Crystals of space group Imm2: minimum direct gaps

I ran PBE+SOC calculations in GPAW for 7 crystals of space group Imm2. The table gives their minimum direct gaps. The geometries come from an earlier relaxation with PBEsol. That is not the method behind the values here. The mean atomic mass is not a result of the calculations. It follows from the formula.

| crystal | mean atomic mass (u) | minimum direct gap (eV) |
|---|---|---|
| GaIn2P3 | 65.38 | 0.9 |
| Si5Ge | 35.51 | 1.0 |
| YScAlN3 | 33.81 | 1.1 |
| Ga3AsP2 | 57.67 | 1.4 |
| YScInN3 | 48.45 | 1.6 |
| CaZn2SeS2 | 52.32 | 1.9 |
| MgZn2SeS2 | 49.69 | 2.1 |

In this set, the mean atomic mass doesn't follow the minimum direct gap in any clear direction. The minimum direct gap ranges from 0.9 eV for GaIn2P3 to 2.1 eV for MgZn2SeS2.